Table of Poisson's ratio and electronic permittivity for crystals that contain silver

The table listed the Poisson's ratio and electronic permittivity of 8 crystals that contain silver, calculated with PBE in VASP.

\begin{tabular}{lrrr}
\hline
crystal & structure & Poisson's ratio & electronic relative permittivity \\
\hline
NbAg3S4 & P-43m & 0.280 & 4.881 \\
LiAg3Cl4 & P-43m & 0.425 & 3.335 \\
AlAgO2 & R-3m & 0.325 & 5.799 \\
Cs2GaAgF6 & Fm-3m & 0.383 & 2.582 \\
Li2AgF3 & P6\_3/mcm & 0.402 & 2.944 \\
LiAgCl2 & P4/mmm & 0.367 & 3.950 \\
Na3Li4AgS4 & P-43m & 0.346 & 4.220 \\
NaAgCl2 & P4/mmm & 0.346 & 3.708 \\
\hline
\end{tabular}

Crystals with a higher Poisson's ratio tended to have a lower electronic permittivity. Not every crystal followed this tendency. LiAg3Cl4, with a Poisson's ratio of 0.425, had a higher Poisson's ratio than Cs2GaAgF6 (0.383), yet its electronic permittivity of 3.335 was higher than the 2.582 of Cs2GaAgF6. Of the crystals listed, LiAg3Cl4 had the highest Poisson's ratio, 0.425, and NbAg3S4 had the lowest Poisson's ratio, 0.280.